Calculated volume per atom and density are tabulated for 17 crystals of three elements. Calculations were done with HSE06 in the unnamed plane-wave code. The mean atomic mass is given by the chemical formula alone and was not calculated.

| crystal | structure | mean atomic mass (u) | volume per atom (Å³) | density (g/cm³) |
|---|---|---|---|---|
| Pb2TeSe | Pmmn | 155.24 | 31.98 | 8.061 |
| TaVC2 | P4/mmm | 63.98 | 10.01 | 10.614 |
| V3MoSi2 | Fmm2 | 50.82 | 13.30 | 6.346 |
| HgPbSe2 | P-4m2 | 141.43 | 34.60 | 6.789 |
| NaNbO3 | P4mm | 32.78 | 12.38 | 4.398 |
| ZnCdSe2 | Cm | 83.93 | 25.98 | 5.365 |
| HgPb3S4 | P-43m | 118.80 | 33.30 | 5.925 |
| Cs4TlCl5 | I4 | 91.33 | 41.97 | 3.614 |
| In2BiSb | P-4m2 | 140.09 | 36.69 | 6.340 |
| Cu2GeSe3 | Imm2 | 72.77 | 21.86 | 5.529 |
| MgCN2 | P6_3/mmc | 16.08 | 10.90 | 2.449 |
| Zr3MoSi2 | Fmm2 | 70.97 | 17.68 | 6.667 |
| Zr5C2N3 | P-6m2 | 52.22 | 12.65 | 6.856 |
| In3Ru2Pb | Fmmm | 125.63 | 21.36 | 9.767 |
| MgMoO4 | I4_1/a | 30.71 | 10.98 | 4.643 |
| Sn2Se3S | Fmm2 | 84.40 | 24.94 | 5.619 |
| TaNbPd2 | Pccm | 121.67 | 16.37 | 12.342 |

A tendency is seen: as the volume per atom rises, the mean atomic mass mostly rises with it. The trend is not followed by ZnCdSe2 and TaNbPd2. The volume per atom of ZnCdSe2 is larger (25.98 Å³, against 16.37 Å³ for TaNbPd2), while the mean atomic mass of ZnCdSe2, at 83.93 u, is lower than the 121.67 u of TaNbPd2.